### Table of calculated mean nearest-neighbour distance and density for crystals of space group Amm2

The mean nearest-neighbour distance and density reported here for 8 crystals of space group Amm2 are calculated values. They were obtained with MACE, using MACE-MPA-0. The mean atomic mass is given for reference and is derived from the chemical formula alone.

```
crystal     mean atomic mass (u)  mean nearest-neighbour distance (Å)  density (g/cm³)
HfPbO3                     86.74                                2.121            9.851
NaLaHf2O6                  61.49                                2.143            7.322
SrHf2PbSe6                112.56                                2.725            6.798
CaTaNb2O6                  50.28                                2.058            6.555
WMoO6                      46.97                                1.834            5.324
BaZrSi2                    71.18                                2.756            4.510
Li8GeSnO8                  20.83                                1.920            3.266
K4BiPO5                    43.30                                2.192            3.081
```

The highest density in the table is found for HfPbO3, at 9.851 g/cm³, and the lowest for K4BiPO5, at 3.081 g/cm³. The mean atomic masses and densities in the table are broadly correlated: crystals with a higher mean atomic mass mostly show a higher density. One deviation from the trend is found when BaZrSi2 is compared with CaTaNb2O6: with a higher mean atomic mass (71.18 u against 50.28 u), BaZrSi2 nevertheless has a density that is lower (4.510 g/cm³ against 6.555 g/cm³). The lower density of BaZrSi2 compared with CaTaNb2O6, despite its heavier atoms, is explained by its larger volume per atom, 26.2 Å³ against 12.7 Å³. A mean density of 7.990 g/cm³ is obtained for the 3 crystals that contain hafnium, compared with 4.547 g/cm³ for the rest.